This table covers band gap, mean nearest-neighbour distance and density for 8 crystals of space group R3m that contain oxygen. The numbers come from calculations. They were run in Quantum ESPRESSO 7.5 with WC. The mean atomic mass is not a calculated result. It follows from the formula.

| crystal | band gap (eV) | mean nearest-neighbour distance (Å) | mean atomic mass (u) | density (g/cm³) |
|---|---|---|---|---|
| NaCNO | 4.5 | 1.515 | 16.3 | 1.854 |
| AgNO3 | 1.4 | 1.533 | 34.0 | 4.662 |
| KNbO3 | 2.1 | 2.074 | 36.0 | 4.646 |
| SrTiO3 | 1.9 | 2.070 | 36.7 | 5.141 |
| AgPO3 | 1.1 | 1.687 | 37.4 | 4.603 |
| AgAsO3 | 0.0 | 1.827 | 46.2 | 5.543 |
| BaTiO3 | 2.3 | 2.063 | 46.6 | 6.040 |
| CoPdSO | 0.0 | 2.019 | 53.4 | 7.066 |

A higher mean atomic mass mostly goes with a higher density. The link is not strict. AgPO3 and AgNO3 break this trend. AgPO3 has the higher mean atomic mass of the two, 37.4 u against 34.0 u. Yet its density is lower: 4.603 g/cm³ against 4.662 g/cm³. The density follows from two numbers. One is the mean atomic mass, in u. The other is the volume per atom, in Å³. Their ratio, times 1.6605, is the density in g/cm³.